In the following table I have gathered the band gaps of 15 crystals that contain germanium, which were obtained from B3PW91 calculations carried out in PySCF 2.15.1. Before these calculations, the structures of the crystals had been relaxed with a different method, PBE. Unlike the other columns, the mean atomic mass was not calculated but taken from the formula of each crystal.

| crystal | structure | band gap (eV) | mean atomic mass (u) |
|---|---|---|---|
| SiGe3 | P3m1 | 1.221 | 61.49 |
| SiGe | wurtzite | 1.420 | 50.36 |
| Sc2GeS4 | I-4m2 | 1.669 | 41.54 |
| GeTe | rock salt | 1.060 | 100.11 |
| Sc2GeSe4 | I-4m2 | 1.595 | 68.35 |
| Sc2GeTe4 | I-4m2 | 1.118 | 96.13 |
| Ge3SnTe3Se | Cm | 1.043 | 99.80 |
| SiGe7 | P-43m | 1.028 | 67.06 |
| Si6GeSn | P-42m | 1.174 | 44.98 |
| GeSn | wurtzite | 0.417 | 95.67 |
| GeSiC2 | P3m1 | 3.137 | 31.18 |
| Si6GeSn | R3m | 1.232 | 44.98 |
| SiGe | Pmna | 1.474 | 50.36 |
| SiGe2Sn | I-42d | 1.117 | 73.01 |
| SiGe | Imm2 | 1.167 | 50.36 |

The band gap ranges from 0.417 eV for GeSn, which has the smallest band gap, up to 3.137 eV for GeSiC2, which has the largest band gap. There is a tendency in the table for a larger band gap to go together with a lower mean atomic mass, even if not every crystal fits it. An example that breaks the trend is Sc2GeSe4, whose band gap of 1.595 eV is larger than the 1.174 eV of Si6GeSn (P-42m), but whose mean atomic mass of 68.35 u is higher than the 44.98 u of Si6GeSn (P-42m). The crystals Ge3SnTe3Se and SiGe7 show that a similar band gap does not mean a similar mean atomic mass, since their band gap values are 1.043 eV and 1.028 eV but their mean atomic mass values are 99.80 u and 67.06 u. In the series Sc2GeS4 1.669 eV, Sc2GeSe4 1.595 eV, Sc2GeTe4 1.118 eV, only one element changes as it moves down a group of the periodic table, and the band gap falls at each step.